For 11 crystals that contain phosphorus, the following table gives the mean nearest-neighbour distance, maximum zone-centre phonon frequency without LO shift and formation energy as calculated with MACE-MPA-0 in MACE.

| crystal | structure | mean nearest-neighbour distance (Å) | max. phonon at Γ, no LO shift (cm⁻¹) | formation energy (eV/atom) |
|---|---|---|---|---|
| KIn2PC | P4mm | 2.537 | 280.4 | 0.39 |
| B2SbP | P-4m2 | 2.078 | 503.9 | 0.12 |
| NiP | Cmcm | 2.275 | 256.2 | -0.20 |
| MgSnP | P4/nmm | 2.573 | 294.5 | -0.26 |
| AlGaBP3 | C222_1 | 2.142 | 480.9 | -0.31 |
| MoAsP | Cmc2_1 | 2.344 | 370.5 | -0.38 |
| TaNb5P6 | P-6 | 2.452 | 333.3 | -0.42 |
| RbCaInP2 | P-4m2 | 2.885 | 271.4 | -0.54 |
| Al4AsP3 | P-43m | 2.393 | 402.1 | -0.59 |
| TaNbP2 | C2/m | 2.466 | 422.4 | -0.62 |
| Al3P2N | C222 | 2.101 | 532.3 | -0.76 |

No crystal here goes above the maximum zone-centre phonon frequency without LO shift of Al3P2N, which is 532.3 cm⁻¹, or below that of NiP, which is 256.2 cm⁻¹. As a rule of thumb, the maximum zone-centre phonon frequency without LO shift tends to be lower where the mean nearest-neighbour distance is larger. There are exceptions. Not every crystal fits, though. TaNbP2 has a larger mean nearest-neighbour distance than NiP (2.466 Å against 2.275 Å), yet a higher maximum zone-centre phonon frequency without LO shift (422.4 cm⁻¹ against 256.2 cm⁻¹). The 3 crystals that contain aluminium have a mean maximum zone-centre phonon frequency without LO shift of 471.8 cm⁻¹. The others average 341.6 cm⁻¹.